## Effective electron mass and volume per atom of crystals that contain oxygen

Calculations with r2SCAN+D3(BJ) in the unnamed code gave the effective electron mass and volume per atom of the 13 crystals that contain oxygen listed here.

| crystal | electron mass (mₑ) | volume per atom (Å³) |
|---|---|---|
| LaYAl2O6 (I-42m) | 0.621 | 10.41 |
| Mg2Bi3SbO12 (Cmm2) | 0.211 | 12.21 |
| HC5SIO (P2_1/c) | 2.696 | 16.21 |
| Ca2TaSbO6 (I4/m) | 0.569 | 13.48 |
| TaAgO3 (Fd-3m) | 0.448 | 14.00 |
| ScZrTaO6 (P4_2nm) | 1.478 | 12.10 |
| CdMoTeO6 (P-42_1m) | 1.647 | 13.88 |
| Ba3SrO8 (Immm) | 0.598 | 15.79 |
| MgZnSn2O4 (P4/nmm) | 0.408 | 14.43 |
| Zn3AlInO6 (R3m) | 0.275 | 11.33 |
| LaScAl2O6 (P-3m1) | 2.300 | 11.74 |
| Na4SeSO8 (F222) | 0.644 | 12.87 |
| LaTi2AuO6 (P4/mmm) | 0.479 | 11.66 |

At 2.696 mₑ, HC5SIO showed the largest effective electron mass of the table. Mg2Bi3SbO12 showed the smallest effective electron mass, at 0.211 mₑ. Comparing effective electron mass with volume per atom for these crystals gave no clear tendency in either direction.